Crystals of space group Pm-3m that contain nitrogen: net spin moment per atom and density of states near the Fermi level

Here we look at 6 crystals of space group Pm-3m that contain nitrogen. For each one, the net spin moment per atom and density of states near the Fermi level were calculated with PBEsol, using FLEUR. A separate method, PBE, was used to relax the crystal structures before these calculations were run.

| crystal | net moment per atom (μB) | DOS within 0.2 eV of the Fermi level (states/eV per atom) |
|---|---|---|
| Fe3RhN | 1.7 | 0.9 |
| Fe3PdN | 1.6 | 0.8 |
| Fe3NiN | 1.6 | 1.0 |
| GaFe3N | 1.0 | 0.8 |
| Mn3GaN | 0.6 | 0.7 |
| TlCo3N | 0.6 | 0.7 |

Broadly speaking, where the density of states near the Fermi level is higher, the net spin moment per atom is larger as well. Compare Fe3NiN with Fe3RhN. Although Fe3NiN has the higher density of states near the Fermi level of the two (1.0 states/eV per atom and 0.9 states/eV per atom), its net spin moment per atom of 1.6 μB is smaller than the 1.7 μB of Fe3RhN.